For 11 crystals that contain indium, the band gaps given below were obtained from SCAN calculations performed in VASP. Before these calculations, all structures were relaxed with PBEsol. The mean atomic mass follows from the formula alone and was not calculated.

```
crystal            band gap (eV)  mean atomic mass (u)
Al3InN4 (I4/mmm)            2.92                 31.47
ScInO3 (R32)                3.44                 41.55
YSc2InN4 (C2/m)             1.34                 43.71
Ga5InN6 (P3m1)              1.09                 45.62
ScIn3O6 (R32)               2.74                 48.54
Ga2InBP4 (Pm)               0.59                 48.62
Zr4AlInN2 (P-6m2)           0.00                 66.84
Al3GaIn3As7 (R3m)           0.39                 72.83
In7As2P3N2 (Imm2)           0.00                 76.75
Al2GaIn2Sb5 (Cm)            0.50                 96.21
LuVIn (Fmm2)                0.00                113.58
```

With almost equal mean atomic mass, 48.54 u for ScIn3O6 and 48.62 u for Ga2InBP4, the two crystals still differ markedly in band gap, at 2.74 eV and 0.59 eV. For the majority of entries, a higher mean atomic mass is accompanied by a smaller band gap. Comparing Al2GaIn2Sb5 with Zr4AlInN2 gives a counterexample. The mean atomic mass of Al2GaIn2Sb5 (96.21 u) exceeds that of Zr4AlInN2 (66.84 u), while the band gap of Al2GaIn2Sb5 (0.50 eV) is larger than that of Zr4AlInN2 (0.00 eV).